Minimum direct gap, electron affinity and ionisation energy across films with (11-20) faces

The table lists the minimum direct gap, electron affinity and ionisation energy of 14 films with (11-20) faces. All values were calculated with HSE06 in the unnamed plane-wave code. The crystal structures were relaxed beforehand with PBE.

| crystal | crystal structure | film | minimum direct gap (eV) | electron affinity (eV) | ionisation energy (eV) |
|---|---|---|---|---|---|
| MgSnO3(11-20) | R-3 | 5.3 Å | 3.524 | 4.4 | 7.91 |
| AlInO3(11-20) | R3c | 10.4 Å | 3.206 | 4.4 | 7.58 |
| RbTlSnF6(11-20) | P3m1 | 6.2 Å | 6.190 | 1.4 | 7.58 |
| KBrO3(11-20) | R3m | 9.1 Å | 5.904 | 1.6 | 7.53 |
| ZnAlInO4(11-20) | R3m | 6.6 Å | 3.286 | 4.0 | 7.20 |
| Zn2SeS(11-20) | – | 8 Å, S at the surface | 3.222 | 3.5 | 6.68 |
| Cd2Hg2SeS3(11-20) | P3m1 | 10.7 Å | 2.076 | 4.1 | 6.18 |
| Al3GaInAs5(11-20) | R3m | 4.1 Å | 2.615 | 3.4 | 5.89 |
| BP(11-20) | R-3m | 9.7 Å | 1.526 | 4.7 | 5.81 |
| GaIn4P5(11-20) | R3m | 8.3 Å | 1.991 | 3.7 | 5.70 |
| Ga5As4P(11-20) | R3m | 8.1 Å | 2.012 | 3.7 | 5.46 |
| CuScO2(11-20) | P6_3/mmc | 6.5 Å | 3.465 | 1.6 | 5.09 |
| YScInN3(11-20) | P3m1 | 6.7 Å | 1.798 | 2.5 | 4.31 |
| Y3In2N5(11-20) | R-3m | 3.4 Å | 1.536 | 2.6 | 4.03 |

The range of minimum direct gap runs from 1.526 eV for BP(11-20) up to 6.190 eV for RbTlSnF6(11-20). Ordering the crystals by rising minimum direct gap puts them roughly in order of rising ionisation energy too.

CuScO2(11-20) and Cd2Hg2SeS3(11-20) go against this. CuScO2(11-20) has the larger minimum direct gap (3.465 eV against 2.076 eV), yet its ionisation energy is lower (5.09 eV against 6.18 eV). The mean minimum direct gap is 1.843 eV among the 3 crystals that contain phosphorus and 3.347 eV among the others.